# The lattice parameter a and minimum optical phonon frequency of crystals of space group F-43m that contain iridium

For this report I calculated the lattice parameter a and minimum optical phonon frequency of 11 crystals of space group F-43m that contain iridium, using PET-OMat-S in UPET, and the results are gathered in the table below.

| crystal | a (Å) | min. optical phonon at Γ (cm⁻¹) |
|---|---|---|
| CrCoIrPb | 6.30 | 128 |
| TiVIrMo | 6.16 | 182 |
| ScZrIr4 | 7.41 | −62 |
| ScHfIr4 | 7.40 | −72 |
| GdScIr4 | 7.51 | 14 |
| AlCoCuIr | 5.87 | 154 |
| TiIr4Mo | 7.25 | −107 |
| AlCoNiIr | 5.85 | 160 |
| ZrHgIr4 | 7.44 | −72 |
| ZrInIr4 | 7.44 | −91 |
| ZrTiIrMo | 6.43 | 157 |

Looking at the minimum optical phonon frequency, the two ends of the range are TiVIrMo at 182 cm⁻¹ and TiIr4Mo at −107 cm⁻¹. In most cases a larger lattice parameter a goes with a lower minimum optical phonon frequency. GdScIr4 and TiIr4Mo are a case where the tendency fails, since GdScIr4 has the larger lattice parameter a (7.51 Å compared with 7.25 Å) but a minimum optical phonon frequency that is higher (14 cm⁻¹ compared with −107 cm⁻¹). Where the table gives a negative phonon frequency, this is to be understood as an imaginary one, and it implies that the crystal is not stable in the structure shown.